This table gives computed effective electron mass and volume per atom for 9 crystals of space group Cmmm. The calculations used LDA as implemented in VASP.

```
crystal     electron mass (mₑ)  volume per atom (Å³)
TiPbO4                     0.3                11.887
Sr3ZrHf2O9                 0.5                13.556
MgZnF4                     0.5                10.758
Sr2CaTi3O9                 0.5                11.364
LiLa4AuO8                  0.5                13.234
ZrTi2Pb3O9                 0.7                12.524
Ti2SnPb3O9                 1.2                12.270
LiLa4AgO8                  2.8                13.038
LiLa4CuO8                  2.9                12.422
```

No systematic dependence of the effective electron mass on the volume per atom appears in these data. The volume per atom barely separates ZrTi2Pb3O9 (12.524 Å³) from LiLa4CuO8 (12.422 Å³). The effective electron mass does, with 0.7 mₑ against 2.9 mₑ. Moving one element down its group gives LiLa4CuO8 12.422 Å³, LiLa4AgO8 13.038 Å³, LiLa4AuO8 13.234 Å³. The volume per atom increases steadily.